### Calculated minimum direct gap, longitudinal speed of sound and lattice parameter a of crystals with the rock-salt structure

Calculations with PBE+D3 in CP2K gave the minimum direct gap, longitudinal speed of sound and lattice parameter a shown here for 10 crystals with the rock-salt structure.

| crystal | minimum direct gap (eV) | longitudinal speed of sound (km/s) | a (Å) |
|---|---|---|---|
| NaCl | 4.989 | 4.574 | 5.6814 |
| KCl | 5.011 | 3.812 | 6.3870 |
| GaN | 2.465 | 7.612 | 4.2595 |
| AgI | 2.380 | 2.819 | 6.1145 |
| CdS | 1.707 | 4.755 | 5.4610 |
| AgCl | 2.945 | 3.290 | 5.5445 |
| RbCl | 4.744 | 2.934 | 6.7468 |
| AgBr | 2.569 | 2.945 | 5.7738 |
| LiCl | 6.428 | 5.621 | 5.0938 |
| MgO | 4.682 | 9.611 | 4.2210 |

AgI has the lowest longitudinal speed of sound in the table, at 2.819 km/s. The highest longitudinal speed of sound, 9.611 km/s, is found for MgO. The table shows a tendency for the lattice parameter a to be smaller in crystals whose longitudinal speed of sound is higher. The tendency does not hold in every case. Compare KCl and AgBr: the former has the higher longitudinal speed of sound (3.812 km/s against 2.945 km/s), but its lattice parameter a is larger (6.3870 Å against 5.7738 Å). Averaged over the 3 crystals that contain silver, the longitudinal speed of sound is 3.018 km/s. Over the others it is 5.560 km/s. Going down the group, the longitudinal speed of sound diminishes steadily: LiCl 5.621 km/s, NaCl 4.574 km/s, KCl 3.812 km/s, RbCl 2.934 km/s.